**Calculated formation energy and maximum atomic spin moment of crystals that contain iron**

For 9 crystals that contain iron, the formation energy and maximum atomic spin moment given below were calculated with PBE using VASP. The mean atomic mass follows directly from the composition and is not a result of the calculations.

| crystal | formation energy (eV/atom) | max. spin moment of an atom (μB) | mean atomic mass (u) |
|---|---|---|---|
| ZrFeSi2 (Immm) | -0.715 | 0.2 | 50.81 |
| FeRe2SnC (P4/mmm) | 0.331 | 1.4 | 111.80 |
| Fe6Sn4C (P6_3/mmc) | 0.011 | 1.5 | 74.72 |
| Fe3C2 (Pnma) | 0.127 | 1.8 | 38.31 |
| TiTaFe6 (P6_3/mmc) | -0.050 | 2.0 | 70.49 |
| YFe6Ge6 (Cmcm) | -0.278 | 2.0 | 66.14 |
| Ca3Fe6NiB2 (R-3m) | -0.018 | 2.1 | 44.63 |
| Fe2Ni3Pd2Ru (Pmm2) | 0.055 | 3.0 | 75.21 |
| NbMnFe4 (P-6m2) | -0.053 | 3.3 | 61.87 |

No consistent connection between maximum atomic spin moment and formation energy appears in the table. Among these crystals the maximum atomic spin moment is largest for NbMnFe4 (3.3 μB) and smallest for ZrFeSi2 (0.2 μB).